**Table of elastic constant C33, Poisson's ratio, elastic constant C13 and band gap for crystals that contain arsenic**

Calculated data: elastic constant C33, Poisson's ratio, elastic constant C13 and band gap of 7 crystals that contain arsenic. Method: r2SCAN. Program: VASP.

```
crystal      structure  C33 (GPa)  Poisson's ratio  C13 (GPa)  band gap (eV)
AlBAs2           P-4m2        199             0.22      61.58           0.96
Al4SbAsP2        P-42m        117             0.26      55.62           0.89
AlInAs2           P3m1        139             0.27      32.69           1.08
AlIn2As3         I-4m2         92             0.28      48.73           0.79
Ga2CdPbAs4       I-42m         88             0.28      44.64           0.00
Al3CuAs2Te2      P-4m2         96             0.28      50.10           1.07
In2CdSnAs4       I-42m         79             0.29      44.84           0.00
```

Elastic constant C33 and band gap tend to rise together. Where the elastic constant C33 is higher, the band gap is mostly larger. AlBAs2 goes against this: its elastic constant C33 is higher than that of AlInAs2 (199 GPa against 139 GPa), yet its band gap is smaller (0.96 eV against 1.08 eV).